Let us work through a set of 10 crystals with the zinc-blende structure. Their band gaps were calculated with VASP at the LAK level and are listed below. The atomic positions and cell shapes were taken from a relaxation with PBEsol. One column is different: the mean atomic mass is simply taken from the formula of each crystal.

```
crystal  band gap (eV)  mean atomic mass (u)
CdTe              1.45                   120
WN                0.00                    99
FeTe              0.00                    92
BeTe              2.49                    68
NiGe              0.00                    66
SiGe              1.14                    50
BAs               1.71                    43
AlP               2.37                    29
AlN               4.37                    20
BN                5.50                    12
```

The 3 crystals that contain nitrogen have a mean band gap of 3.29 eV. For the others, the mean is 1.31 eV. As a rule, a larger band gap tends to come with a lower mean atomic mass in this table, though not in every case. Compare CdTe and NiGe. CdTe has the larger band gap, 1.45 eV against 0.00 eV. But its mean atomic mass, 120 u, is higher than the 66 u of NiGe. Likewise, compare BeTe with SiGe. Although BeTe has the larger band gap of the two (2.49 eV against 1.14 eV), its mean atomic mass is higher (68 u against 50 u).